We calculated the ionisation energy, band gap and electron affinity of 7 films with (001) faces that contain oxygen. The method was r2SCAN, and the program was VASP. The results are in the table.

```
crystal        crystal structure    film  ionisation energy (eV)  band gap (eV)  electron affinity (eV)
GeSnO4(001)               I4_1/a   5.4 Å                     8.1            2.0                   6.116
NaReO4(001)               I4_1/a   8.7 Å                     8.4            3.9                   4.560
TiO2(001)                   Pnma  18.0 Å                     6.9            3.0                   3.856
HfO2(001)                   Pnma   9.8 Å                     7.9            4.3                   3.549
YCrO3(001)                  Pnma   7.8 Å                     4.6            1.3                   3.321
Al2Si2O7(001)               C2/c   4.4 Å                     6.5            4.5                   1.981
Na2Be2O3(001)             P2_1/c   9.8 Å                     4.9            3.7                   1.212
```

GeSnO4(001) had the largest electron affinity in the table, 6.116 eV. Na2Be2O3(001) had the smallest, 1.212 eV. We saw a tendency in the table. Where the ionisation energy was higher, the electron affinity was mostly larger too. The tendency failed for NaReO4(001) and GeSnO4(001). NaReO4(001) had a higher ionisation energy (8.4 eV against 8.1 eV). But its electron affinity of 4.560 eV was smaller than the 6.116 eV of GeSnO4(001).